# Results for crystals that contain oxygen: extinction coefficient at 589 nm, refractive index at 193 nm, degree of spin polarisation near the Fermi level and reflectance at 589 nm

Below are the extinction coefficient at 589 nm, refractive index at 193 nm, degree of spin polarisation near the Fermi level and reflectance at 589 nm of 7 crystals that contain oxygen. None of these values is measured: each was calculated with r2SCAN, using VASP 6.6.1.

| crystal | structure | extinction coefficient at 589 nm | refractive index at 193 nm | degree of spin polarisation (%) | reflectance at 589 nm (%) |
|---|---|---|---|---|---|
| Mn2FeNiO6 | R3 | 0.9 | 1.789 | 92.7 | 33 |
| TaRuPb2O6 | P4/mmm | 0.2 | 2.122 | 94.4 | 25 |
| NdGaO3 | cubic perovskite | 0.1 | 2.624 | 99.9 | 15 |
| SrVO3 | cubic perovskite | 0.1 | 1.784 | 92.9 | 13 |
| V2O3 | R-3c | 0.6 | 2.688 | 100.0 | 12 |
| GaInCuO4 | R3m | 0.1 | 1.930 | 94.9 | 10 |
| SrCaRu2O6 | P4/mmm | 0.2 | 1.863 | 65.8 | 9 |

The degree of spin polarisation near the Fermi level and the refractive index at 193 nm broadly move together. A crystal with a higher degree of spin polarisation near the Fermi level will usually have a higher refractive index at 193 nm, though not always. SrVO3 and SrCaRu2O6 go against this tendency. The degree of spin polarisation near the Fermi level is higher for SrVO3 (92.9 %) than for SrCaRu2O6 (65.8 %), whereas the refractive index at 193 nm of SrVO3, 1.784, is lower than that of SrCaRu2O6, 1.863. Of the crystals in the table, V2O3 has the highest degree of spin polarisation near the Fermi level (100.0 %) and SrCaRu2O6 the lowest degree of spin polarisation near the Fermi level (65.8 %).